Crystals of two elements: density of states near the Fermi level, maximum atomic spin moment and degree of spin polarisation near the Fermi level

Here are 11 crystals of two elements. For each I give the density of states near the Fermi level, maximum atomic spin moment and degree of spin polarisation near the Fermi level as I calculated them at the MS2 level with GPAW. All structures had been relaxed with PBE first, and I used them as they were.

```
crystal   structure  DOS within 0.2 eV of the Fermi level (states/eV per atom)  max. spin moment of an atom (μB)  degree of spin polarisation (%)
CoW3     Cu3Au type                                                      0.821                               1.4                               16
FeTe      NiAs type                                                      0.878                               1.5                               16
CoCu           R-3m                                                      0.456                               1.8                               32
Fe3Ge         Fm-3m                                                      0.842                               2.4                               34
FeSe      NiAs type                                                      0.993                               2.3                               38
Fe3Si         Fm-3m                                                      0.793                               2.5                               56
GaFe3         Fm-3m                                                      1.040                               2.4                               59
NiAu         P4/mmm                                                      0.796                               0.8                               61
FePd      CsCl type                                                      1.003                               3.1                               73
MnRh      CsCl type                                                      0.692                               3.5                               78
FeRh      CsCl type                                                      0.888                               3.3                               81
```

There is a loose tendency for crystals with a higher degree of spin polarisation near the Fermi level to have a larger maximum atomic spin moment too. NiAu and Fe3Ge don't fit the trend. Although NiAu has the higher degree of spin polarisation near the Fermi level (61 % versus 34 %), its maximum atomic spin moment is smaller: 0.8 μB against 2.4 μB.